## Table of effective electron mass and minimum direct gap for sheets that contain bismuth

The following table gives calculated values for 10 sheets that contain bismuth: the effective electron mass and minimum direct gap, obtained with PBE in VASP 6.6.1.

| crystal | electron mass (mₑ) | minimum direct gap (eV) |
|---|---|---|
| BiPTe2Se | 0.08 | 0.7 |
| GeBi2Te3Se | 0.10 | 0.9 |
| Bi5SbSe9 | 0.12 | 1.0 |
| La2Bi2Se3SO2 | 0.13 | 0.7 |
| InGeBiTe4 | 0.24 | 0.7 |
| InBi2SbTe6 | 0.34 | 0.9 |
| BiI3 | 0.52 | 2.7 |
| LuBiI6 | 2.06 | 3.0 |
| YBiI6 | 2.61 | 3.0 |
| LaBiI6 | 3.95 | 3.1 |

No crystal in the table has an effective electron mass above that of LaBiI6, which is 3.95 mₑ, and none has one below that of BiPTe2Se, which is 0.08 mₑ. The effective electron mass mostly follows the minimum direct gap: crystals with a larger minimum direct gap generally show a larger effective electron mass. The trend does not hold for GeBi2Te3Se and InGeBiTe4. Although GeBi2Te3Se has the larger minimum direct gap, 0.9 eV compared with 0.7 eV, its effective electron mass of 0.10 mₑ is smaller than that of InGeBiTe4, 0.24 mₑ.